**Values of bulk modulus and electron–phonon coupling constant for crystals that contain germanium**

We calculated bulk modulus and electron–phonon coupling constant for 10 crystals that contain germanium. The method was PBEsol and the program was the unnamed code. The results are collected in the table below. Unlike the other columns, the mean atomic mass was not computed. It is simply read off from the formula.

```
crystal    structure  bulk modulus (GPa)  electron–phonon coupling λ  mean atomic mass (u)
ZrTiSi3Ge         C2              138.89                        0.33                 49.33
Ir3Ge         I4/mcm              312.01                        0.29                162.32
LiAuGe      P6_3/mmc               78.68                        0.74                 92.18
TaWGe4        P4/mmm              178.14                        0.23                109.22
BaAuSi2Ge       I4mm               79.00                        0.38                 92.62
W2Si3Ge         Amm2              221.98                        0.11                 87.43
TiTaSi3Ge         C2              167.28                        0.21                 64.28
HfTiGe2       P4/mmm              120.25                        0.24                 92.90
PtGe2           Pnnm              133.11                        0.41                113.45
NiGe            Pnma              155.56                        0.21                 65.66
```

The electron–phonon coupling constant is largest for LiAuGe (0.74) and smallest for W2Si3Ge (0.11). The electron–phonon coupling constant and the bulk modulus tend to move in opposite directions. A crystal with a larger electron–phonon coupling constant usually has a lower bulk modulus. The tendency does not hold everywhere. Take Ir3Ge and NiGe. The electron–phonon coupling constant of Ir3Ge is 0.29 and that of NiGe is 0.21, so Ir3Ge has the larger electron–phonon coupling constant. Even so, the bulk modulus of Ir3Ge is higher than that of NiGe, 312.01 GPa compared with 155.56 GPa.